**Maximum atomic spin moment and density of states near the Fermi level of crystals that contain cobalt**

This table gives calculated values of the maximum atomic spin moment and density of states near the Fermi level for 10 crystals that contain cobalt. The calculations used LDA as implemented in SIESTA. Structural relaxation was done beforehand with PBEsol, a different method from that of the calculations themselves. The mean atomic mass in the table is not a result of the calculations but follows directly from the chemical formula.

| crystal | structure | mean atomic mass (u) | max. spin moment of an atom (μB) | DOS within 0.2 eV of the Fermi level (states/eV per atom) |
|---|---|---|---|---|
| AlFe2Co | P4/mmm | 49 | 1.9 | 0.98 |
| Co4NiRuGe4 | P4/mmm | 69 | 0.3 | 1.00 |
| MnFeCo6 | P4/mmm | 58 | 2.3 | 1.61 |
| AlCo2Cu | P4/mmm | 52 | 0.6 | 1.26 |
| Fe2CoNi5 | Pmmm | 58 | 2.7 | 0.70 |
| SrCoNO2 | P4/mmm | 39 | 0.3 | 0.76 |
| Mn3Fe3Co2 | P-4m2 | 56 | 2.4 | 1.04 |
| Co2Pt2SiGe | P-6m2 | 101 | 0.4 | 0.73 |
| FeCoNi | I4mm | 58 | 2.5 | 1.18 |
| AlCoCuIr | I-4m2 | 85 | 1.2 | 1.07 |

Of the crystals listed, 5 contain iron. Their mean maximum atomic spin moment is 2.4 μB, while that of the others is 0.6 μB. The maximum atomic spin moment does not follow the density of states near the Fermi level in any clear way for these crystals.